Computed electron affinity, surface energy and band gap of selected films that contain hafnium

The table lists the electron affinity, surface energy and band gap of 8 films that contain hafnium, as calculated at the PBE level with VASP 6.6.1.

| crystal | crystal structure | film | electron affinity (eV) | surface energy (J/m²) | band gap (eV) |
|---|---|---|---|---|---|
| KLaHf2O6(100) | Imm2 | 11.7 Å | 2.2 | 0.992 | 3.71 |
| MgHf2O5(010) | Cmcm | 10.3 Å | 3.5 | 1.635 | 3.54 |
| HfAl2PbO6(11-20) | P-3m1 | 3.5 Å | 2.6 | 0.275 | 2.66 |
| HfGeO4(100) | I-4m2 | 7.7 Å | 4.1 | 0.831 | 2.58 |
| HfCdO3(001) | C2/m | 14.1 Å | 3.6 | 0.824 | 2.55 |
| HfGeN2O(010) | Cc | 12.5 Å | 2.8 | 1.354 | 1.73 |
| Hf2S3O(001) | P2_1 | 19.7 Å | 3.8 | 0.655 | 1.38 |
| HfWO4(100) | P2_1 | 9.9 Å | 4.3 | 1.057 | 0.28 |

The electron affinity and the band gap are found to change in opposite directions in most cases. HfGeO4(100) goes against this: its electron affinity is larger than that of HfGeN2O(010) (4.1 eV against 2.8 eV), yet its band gap is larger (2.58 eV against 1.73 eV).